Calculated with PBE in SIESTA, the elastic constant C44, Poisson's ratio and lattice parameter a of 12 crystals of the CsCl type are listed here.

```json
[
  {"crystal": "CsAu", "C44 (GPa)": 10, "Poisson's ratio": 0.23, "a (Å)": 4.33},
  {"crystal": "LaAg", "C44 (GPa)": 29, "Poisson's ratio": 0.37, "a (Å)": 3.80},
  {"crystal": "LaMg", "C44 (GPa)": 38, "Poisson's ratio": 0.24, "a (Å)": 3.97},
  {"crystal": "HfCo", "C44 (GPa)": 66, "Poisson's ratio": 0.32, "a (Å)": 3.16},
  {"crystal": "TiCo", "C44 (GPa)": 66, "Poisson's ratio": 0.32, "a (Å)": 2.98},
  {"crystal": "ZrRu", "C44 (GPa)": 69, "Poisson's ratio": 0.31, "a (Å)": 3.27},
  {"crystal": "AlPd", "C44 (GPa)": 82, "Poisson's ratio": 0.34, "a (Å)": 3.07},
  {"crystal": "GaNi", "C44 (GPa)": 92, "Poisson's ratio": 0.37, "a (Å)": 2.93},
  {"crystal": "AlRh", "C44 (GPa)": 113, "Poisson's ratio": 0.29, "a (Å)": 3.01},
  {"crystal": "AlIr", "C44 (GPa)": 136, "Poisson's ratio": 0.32, "a (Å)": 3.02},
  {"crystal": "FeCo", "C44 (GPa)": 146, "Poisson's ratio": 0.29, "a (Å)": 2.85},
  {"crystal": "AlCo", "C44 (GPa)": 146, "Poisson's ratio": 0.25, "a (Å)": 2.86}
]
```

Poisson's ratio and lattice parameter a show no clear relation in this table. For AlCo 0.25, AlRh 0.29, AlIr 0.32, which differ only in one element from the same group, the Poisson's ratio rises steadily.